Comparison of volume per atom, minimum optical phonon frequency, density and elastic constant C11 across crystals of four elements

Listed below are the volume per atom, minimum optical phonon frequency, density and elastic constant C11 of 12 crystals of four elements. None of the values is taken from experiment: each was calculated with Stillinger-Weber, with LAMMPS 22 Jul 2025 used for the runs.

```
crystal              volume per atom (Å³)  min. optical phonon at Γ (cm⁻¹)  density (g/cm³)  C11 (GPa)
Cd4HgTe4Se (R3m)                   32.596                            27.66            6.315         74
Zn2CdHgTe4 (I-4)                   30.995                            68.68            6.390         67
Zn3Cd2HgTe6 (P3m1)                 30.978                            23.06            6.196         81
Zn2CdHgTe4 (P3m1)                  30.950                            32.23            6.399         81
Cd5HgTe3S3 (P3m1)                  29.128                            28.36            5.899         80
Hg4TeSe2S (P-42m)                  28.646                            58.56            8.115         71
Zn3CdTe2Se2 (P-4m2)                26.698                            56.83            5.611         98
Cd6TeSeS4 (P3m1)                   26.660                            36.64            5.239        103
Cd3Hg2Se3S2 (R3m)                  26.646                            35.35            6.478         99
Zn5HgTe3Se3 (P3m1)                 26.215                            27.15            6.056        111
Zn4HgTe2Se3 (R3m)                  25.767                            30.70            6.149        115
Zn3Hg2Se3S2 (R3m)                  23.669                            35.74            6.303        105
```

At one end of the range lies Zn4HgTe2Se3, whose elastic constant C11 of 115 GPa is the highest in the table. At the other end lies Zn2CdHgTe4 (I-4), with 67 GPa. Crystals with a higher elastic constant C11 are generally found to have a smaller volume per atom, although the trend is not followed in every case. An exception to this is found in Zn3Cd2HgTe6 and Hg4TeSe2S. The elastic constant C11 of Zn3Cd2HgTe6 is higher (81 GPa against 71 GPa), yet its volume per atom is larger, at 30.978 Å³ compared with 28.646 Å³. The 8 crystals that contain selenium have a mean elastic constant C11 of 97 GPa, whereas the mean for the others is 77 GPa.